### Point defects in crystals that contain oxygen: maximum shift of a host atom and outward shift of the neighbours

Here we give calculated maximum shift of a host atom and outward shift of the neighbours for 10 point defects in crystals that contain oxygen. All values come from CHGNet 0.3.0+D3(BJ) runs in the chgnet package.

| crystal | crystal structure | defect | max. shift of a host atom (Å) | mean outward shift of neighbours (Å) |
|---|---|---|---|---|
| ZrHfTi2O8 | I-4 | O vacancy (site 1 of 2), cell of 23 atoms | 0.281 | -0.10 |
| Li2TaNbO6 | R3 | Ta-on-Li antisite (site 2 of 2), cell of 40 atoms | 0.145 | -0.07 |
| Ba2HfTiO6 | Fm-3m | Ti-on-Hf antisite, cell of 40 atoms | 0.143 | -0.06 |
| LiTaO3 | Cmcm | Ta-on-Li antisite, cell of 30 atoms | 0.319 | 0.00 |
| ZnSiO3 | R32 | Zn vacancy, cell of 39 atoms | 0.375 | 0.01 |
| HfO2 | – | O vacancy, sheet, cell of 35 atoms | 0.171 | 0.08 |
| AlCuMo2O8 | P2 | O vacancy (site 2 of 4), cell of 23 atoms | 0.240 | 0.10 |
| ZrHfSi2O8 | I-4m2 | Si vacancy (site 2 of 2), cell of 47 atoms | 0.186 | 0.16 |
| NaCrO2 | R-3m | Cr vacancy, cell of 27 atoms | 0.234 | 0.21 |
| NaCoO2 | R-3m | Co vacancy, cell of 27 atoms | 0.230 | 0.21 |

The largest maximum shift of a host atom in the table belongs to the Zn vacancy in ZnSiO3 (0.375 Å), the smallest to the Ti-on-Hf antisite in Ba2HfTiO6 (0.143 Å). For these crystals, knowing the outward shift of the neighbours says little about the maximum shift of a host atom.